### Shear modulus, bulk modulus and effective hole mass for a set of crystals that contain tellurium

For 16 crystals that contain tellurium, the table gives the shear modulus, bulk modulus and effective hole mass. These are calculated values, obtained with r2SCAN+D3(BJ) in the unnamed code.

```
crystal,shear modulus (GPa),bulk modulus (GPa),hole mass (mₑ)
SrZrTeO2 (P4/mmm),51,94.5,1.94
MoTeSe (P-6m2),34,46.2,0.98
Sn4TeS7 (Fmm2),13,27.0,0.96
W2TeS3 (Pmn2_1),40,54.5,0.82
WTeSe (P-6m2),37,47.5,0.63
BiTeS2 (C2),8,19.9,0.58
AsTeS2 (P1),5,8.2,0.58
Al2TeSe (R3m),17,27.0,0.44
In4TeSeS2 (P3m1),15,26.9,0.36
Ga4Te2SeS (Cm),17,27.9,0.33
TeSe5 (C2),11,19.2,0.33
ScSiTe3 (P-31m),17,25.7,0.30
Ga2TeSe (R3m),18,28.0,0.30
Ga4TeSe2S (P3m1),20,30.6,0.28
In2TeSe (R3m),14,24.0,0.20
Zn3Hg3Te2Se3S (P31m),19,55.3,0.14
```

Of all entries, SrZrTeO2 has the largest effective hole mass (1.94 mₑ) and Zn3Hg3Te2Se3S has the smallest effective hole mass (0.14 mₑ). Knowing the effective hole mass of a crystal here tells you little about its bulk modulus, because the two do not track each other in any clear way. Along the series Al2TeSe 0.44 mₑ, Ga2TeSe 0.30 mₑ, In2TeSe 0.20 mₑ, only one element changes, moving down a group of the periodic table, and the effective hole mass falls at every step.

Whether a crystal in this list can be made is a separate question that such calculations do not answer, and some exist only on paper.